### Table of volume per atom, Debye temperature and Poisson's ratio for crystals of four elements

Calculated values of the volume per atom, Debye temperature and Poisson's ratio follow for 15 crystals of four elements. The method is PET-OMAD-S, and the program is UPET.

| crystal | structure | volume per atom (Å³) | elastic Debye temperature (K) | Poisson's ratio |
|---|---|---|---|---|
| Cs4SnTe3S | R3m | 45.5 | 102.20 | 0.29 |
| Zn2Pb2Te3S | Pm | 29.1 | 169.59 | 0.31 |
| K3NaMg4Sb4 | I4mm | 30.2 | 217.97 | 0.25 |
| Li2CdGe2Sn | R3m | 20.8 | 244.08 | 0.29 |
| MgZn4Hg3S8 | R3m | 21.8 | 245.41 | 0.34 |
| In2CuAsS2 | I-4m2 | 23.1 | 247.66 | 0.34 |
| Cs2NaScF6 | Fm-3m | 17.0 | 279.33 | 0.27 |
| PdPt2IrSi4 | Pm | 14.6 | 357.60 | 0.32 |
| Ti3WSi2Ge2 | Pmm2 | 15.0 | 407.05 | 0.30 |
| HfTa2NbC4 | Pmm2 | 11.2 | 521.47 | 0.26 |
| Zr2TiTaSi8 | Amm2 | 15.2 | 530.12 | 0.23 |
| Y9ScIn2N12 | C2/m | 13.7 | 566.15 | 0.24 |
| TiTa2Nb2C5 | Cm | 10.8 | 583.29 | 0.27 |
| Zr3Hf3Al6C10 | P3m1 | 11.9 | 664.54 | 0.20 |
| Si2GeSnO8 | Cmmm | 9.3 | 795.11 | 0.26 |

The highest Debye temperature belongs to Si2GeSnO8 (795.11 K), the lowest Debye temperature to Cs4SnTe3S (102.20 K). The volume per atom tends to fall as the Debye temperature rises. An exception: In2CuAsS2, with a higher Debye temperature than Li2CdGe2Sn (247.66 K against 244.08 K), has a volume per atom of 23.1 Å³, which is larger than the 20.8 Å³ of Li2CdGe2Sn. For the 4 crystals that contain sulfur, the Debye temperature averages 191.22 K, compared with 469.70 K for all others.